Point defects in crystals that contain silicon: calculated density of states near the Fermi level and outward shift of the neighbours

Using r2SCAN+rVV10 as implemented in the unnamed plane-wave code, we computed the density of states near the Fermi level and outward shift of the neighbours of 13 point defects in crystals that contain silicon. The table below summarizes these values.

```
crystal      crystal structure                                                defect  DOS within 0.4 eV of the Fermi level (states/eV per atom)  mean outward shift of neighbours (Å)
Th2SiGe                 Pmc2_1  Th vacancy (next to 4 Ge and 3 Si), cell of 31 atoms                                                      0.627                                 0.021
Sc2AlSi2                P4/mbm                          Si vacancy, cell of 29 atoms                                                      0.414                                −0.025
ThCoSi3                   I4mm                          Co vacancy, cell of 24 atoms                                                      0.372                                −0.030
Ti2CoNi2Si4               P3m1  Ni vacancy (next to 5 Si and 3 Ti), cell of 35 atoms                                                      0.337                                −0.056
Ti2MoSi6                  C222                          Mo vacancy, cell of 35 atoms                                                      0.331                                −0.044
BaSi2                CdI2 type                   Ba-on-Si antisite, cell of 54 atoms                                                      0.330                                 0.190
YIr2Si2                 I4/mmm                   Si-on-Ir antisite, cell of 25 atoms                                                      0.321                                 0.053
CaAl8Au4Si                P4mm            Au vacancy (site 3 of 4), cell of 27 atoms                                                      0.271                                −0.116
CoCuSi4                   R-3m                          Cu vacancy, cell of 23 atoms                                                      0.264                                −0.101
NiPtSi2                 Pmc2_1                          Ni vacancy, cell of 31 atoms                                                      0.251                                −0.065
Si3Ge4Sn                  P3m1            Si vacancy (site 3 of 3), cell of 31 atoms                                                      0.159                                −0.141
Si2GeSnC2                 P3m1            Ge vacancy (site 1 of 2), cell of 47 atoms                                                      0.090                                −0.442
Si4C                      C2/m      C-on-Si antisite (site 2 of 4), cell of 30 atoms                                                      0.069                                −0.319
```

Of all the entries, the Ba-on-Si antisite in BaSi2 reaches the largest outward shift of the neighbours, 0.190 Å, whereas the Ge vacancy in Si2GeSnC2 shows the smallest, −0.442 Å. In general, the outward shift of the neighbours is larger where the density of states near the Fermi level is higher, although the trend is not strict. An exception is the Si vacancy in Sc2AlSi2: its density of states near the Fermi level is higher than that of the Ba-on-Si antisite in BaSi2 (0.414 states/eV per atom against 0.330 states/eV per atom), yet its outward shift of the neighbours is smaller (−0.025 Å against 0.190 Å).